This table reports calculated change in volume per atom, distance to the site's neighbours and maximum gap near the Fermi level for 7 point defects in crystals that contain aluminium. All values come from PBEsol calculations performed in VASP.

| crystal | crystal structure | defect | change in volume (%) | mean distance to neighbours (Å) | max. gap near the Fermi level (eV) |
|---|---|---|---|---|---|
| ZnAl2O4 | spinel | 25% Ga | 1.655 | 1.970 | 3.388 |
| GaAlN2 | Cm | 12.5% Si | -0.112 | 1.788 | 2.859 |
| LiAlO2 | P4_12_12 | 25% Cd | 10.000 | 2.336 | 2.665 |
| Al2GaInO6 | Cm | Cl-doped, cell of 30 atoms | 6.165 | 2.479 | 2.336 |
| ScAl2InO6 | R3 | Co-doped, cell of 40 atoms | -0.281 | 1.929 | 1.596 |
| GaAl3N4 | Pm-3m | Sn-doped, cell of 32 atoms | 4.112 | 2.136 | 1.446 |
| Al2SbAs | R3m | Pb-doped, cell of 28 atoms | 2.352 | 2.846 | 0.310 |

Crystals with a larger change in volume per atom tend to have a larger distance to the site's neighbours as well, although the trend is not without exceptions. LiAlO2 with 25% Cd and Pb-doped Al2SbAs go against this tendency. LiAlO2 with 25% Cd has the larger change in volume per atom of the two (10.000 % against 2.352 %). Yet its distance to the site's neighbours is smaller: 2.336 Å against 2.846 Å. Pb-doped Al2SbAs shows the largest distance to the site's neighbours in the set, 2.846 Å, while the smallest distance to the site's neighbours, 1.788 Å, is found for GaAlN2 with 12.5% Si.